## Calculated distance to the site's neighbours and change in volume per atom for hydrogen-doped crystals

For 12 hydrogen-doped crystals, the distance to the site's neighbours and change in volume per atom were calculated with PET-OMat-S in UPET. The results are listed in the table below.

```
crystal,crystal structure,defect,mean distance to neighbours (Å),change in volume (%)
SiC7,P-42m,"H-doped, +0.8% biaxial strain in the (001) plane, cell of 32 atoms",1.7554,-1.114
NiO,rock salt,"H-doped, cell of 32 atoms",2.1284,-0.610
TaNbN2,P-6,"H-doped, cell of 36 atoms",2.1571,-0.383
TaNb2N3,Cmcm,"H-doped, cell of 24 atoms",2.2120,-0.344
Nb2O5,C2/c,"H-doped, cell of 28 atoms",2.2248,-0.233
ZrHfN2,P4/mmm,"H-doped, cell of 32 atoms",2.2891,-0.049
Y2O3,Ia-3,"H-doped, cell of 40 atoms",2.3963,0.011
BaZrO3,cubic perovskite,"H-doped, cell of 40 atoms",2.2015,0.039
LiNbO3,R3c,"H-doped, cell of 70 atoms",2.3798,0.278
CeO2,I4/mmm,"H-doped, +1.6% biaxial strain in the (001) plane, cell of 24 atoms",2.4360,0.287
CrBO3,R-3c,"H-doped, cell of 40 atoms",1.2919,0.490
In2Ge2O7,C2/m,"H-doped, cell of 33 atoms",1.5956,0.690
```

H-doped CeO2 has the largest distance to the site's neighbours in the table (2.4360 Å). The smallest distance to the site's neighbours is found for H-doped CrBO3 (1.2919 Å). Sorted by distance to the site's neighbours, the crystals show no systematic order in change in volume per atom.